For 12 crystals that contain boron, the band gaps were calculated with r2SCAN in GPAW. The results follow. The crystal structures were relaxed beforehand with rev-vdW-DF2. Mean atomic mass is determined by the formula and was not calculated.

```
crystal,structure,band gap (eV),mean atomic mass (u)
BAs,P-6m2,0.7,42.87
B6AsN5,R32,2.0,17.48
Al2B2SbN3,Pmm2,0.0,29.92
BN,NiAs type,1.7,12.41
Ga2BSbN4,P-6m2,0.0,41.01
BN,P-6m2,4.9,12.41
GaBP2,P-6m2,1.1,35.62
Al2B2AsN3,Pmm2,1.4,24.07
GaBAsN,P3m1,0.0,42.37
B2TeC,P3m1,0.0,40.31
AlBN2,P-3m1,2.5,16.45
AlB3PN3,Imm2,1.5,16.55
```

The band gap and the mean atomic mass broadly move in opposite directions across the table. The trend does not hold for BAs against Al2B2SbN3. Although BAs has a larger band gap, 0.7 eV compared with 0.0 eV, its mean atomic mass of 42.87 u is higher than the 29.92 u of Al2B2SbN3. Crystals that contain gallium, 3 in number, show a mean band gap of 0.4 eV, while the others show 1.6 eV.